### Results for crystals that contain vanadium: mean nearest-neighbour distance and density of states near the Fermi level

The table lists the mean nearest-neighbour distance and density of states near the Fermi level of 10 crystals that contain vanadium, calculated with r2SCAN+rVV10 in VASP. Unlike the other columns, the mean atomic mass requires no calculation beyond the formula.

```json
[
  {"crystal": "VN", "structure": "rock salt", "mean nearest-neighbour distance (Å)": 2.05, "DOS within 0.2 eV of the Fermi level (states/eV per atom)": 0.8, "mean atomic mass (u)": 32.5},
  {"crystal": "VN", "structure": "NiAs type", "mean nearest-neighbour distance (Å)": 2.06, "DOS within 0.2 eV of the Fermi level (states/eV per atom)": 0.5, "mean atomic mass (u)": 32.5},
  {"crystal": "TaV3N4", "structure": "R-3m", "mean nearest-neighbour distance (Å)": 2.08, "DOS within 0.2 eV of the Fermi level (states/eV per atom)": 0.7, "mean atomic mass (u)": 48.7},
  {"crystal": "V2Ge2SnC", "structure": "P3m1", "mean nearest-neighbour distance (Å)": 2.25, "DOS within 0.2 eV of the Fermi level (states/eV per atom)": 0.7, "mean atomic mass (u)": 63.0},
  {"crystal": "VSi3", "structure": "Pm-3n", "mean nearest-neighbour distance (Å)": 2.43, "DOS within 0.2 eV of the Fermi level (states/eV per atom)": 0.4, "mean atomic mass (u)": 33.8},
  {"crystal": "VWSi2", "structure": "Pmm2", "mean nearest-neighbour distance (Å)": 2.49, "DOS within 0.2 eV of the Fermi level (states/eV per atom)": 0.5, "mean atomic mass (u)": 72.7},
  {"crystal": "VSe", "structure": "WC type", "mean nearest-neighbour distance (Å)": 2.50, "DOS within 0.2 eV of the Fermi level (states/eV per atom)": 0.9, "mean atomic mass (u)": 65.0},
  {"crystal": "V2TeI2O", "structure": "P4mm", "mean nearest-neighbour distance (Å)": 2.53, "DOS within 0.2 eV of the Fermi level (states/eV per atom)": 0.9, "mean atomic mass (u)": 83.2},
  {"crystal": "ZrVSe4", "structure": "P2/m", "mean nearest-neighbour distance (Å)": 2.57, "DOS within 0.2 eV of the Fermi level (states/eV per atom)": 0.4, "mean atomic mass (u)": 76.3},
  {"crystal": "V3Ag", "structure": "Cu3Au type", "mean nearest-neighbour distance (Å)": 2.72, "DOS within 0.2 eV of the Fermi level (states/eV per atom)": 1.6, "mean atomic mass (u)": 65.2}
]
```

Across these crystals, knowing the mean nearest-neighbour distance tells little about the density of states near the Fermi level.